This table holds calculated c-axis Drude plasma energy and mean nearest-neighbour distance for 15 crystals that contain indium. The method was PBEsol, and the program was VASP 6.6.1.

<table>
<tr><th>crystal</th><th>structure</th><th>c-axis Drude plasma energy (eV)</th><th>mean nearest-neighbour distance (Å)</th></tr>
<tr><td>In3AsN2</td><td>P3m1</td><td>1.55</td><td>2.24</td></tr>
<tr><td>AlInSbN</td><td>R3m</td><td>2.24</td><td>2.15</td></tr>
<tr><td>In2Ni3Cu</td><td>P-6m2</td><td>5.09</td><td>2.51</td></tr>
<tr><td>InNiAuSn</td><td>P3m1</td><td>5.10</td><td>2.61</td></tr>
<tr><td>In2Ni</td><td>I4/mcm</td><td>5.42</td><td>2.70</td></tr>
<tr><td>In2Ag2SnSb</td><td>P-4m2</td><td>6.50</td><td>2.87</td></tr>
<tr><td>InCuAgPd</td><td>P3m1</td><td>6.61</td><td>2.68</td></tr>
<tr><td>InCu2Au</td><td>P-3m1</td><td>6.92</td><td>2.66</td></tr>
<tr><td>InCu2</td><td>P6/mmm</td><td>7.21</td><td>2.57</td></tr>
<tr><td>Zn3In2</td><td>R-3m</td><td>7.70</td><td>2.68</td></tr>
<tr><td>In2Tl</td><td>P6/mmm</td><td>7.80</td><td>3.15</td></tr>
<tr><td>Na2In</td><td>I4/mcm</td><td>8.15</td><td>3.19</td></tr>
<tr><td>InCu2</td><td>P4/nmm</td><td>8.77</td><td>2.56</td></tr>
<tr><td>InCuSn2</td><td>P4/mmm</td><td>8.97</td><td>3.15</td></tr>
<tr><td>InHg</td><td>R-3m</td><td>9.55</td><td>3.03</td></tr>
</table>

Of all entries, InHg has the highest c-axis Drude plasma energy (9.55 eV) and In3AsN2 the lowest (1.55 eV). Crystals with a larger mean nearest-neighbour distance mostly have a higher c-axis Drude plasma energy as well. In2Ag2SnSb and InCu2 (P4/nmm) go against this tendency. The mean nearest-neighbour distance of In2Ag2SnSb is 2.87 Å and that of InCu2 (P4/nmm) is 2.56 Å, but the c-axis Drude plasma energy of In2Ag2SnSb, 6.50 eV, is lower than that of InCu2 (P4/nmm), 8.77 eV. In2Ni and InCu2 (P6/mmm) are also an exception: In2Ni has the larger mean nearest-neighbour distance (2.70 Å against 2.57 Å), yet its c-axis Drude plasma energy is lower (5.42 eV against 7.21 eV).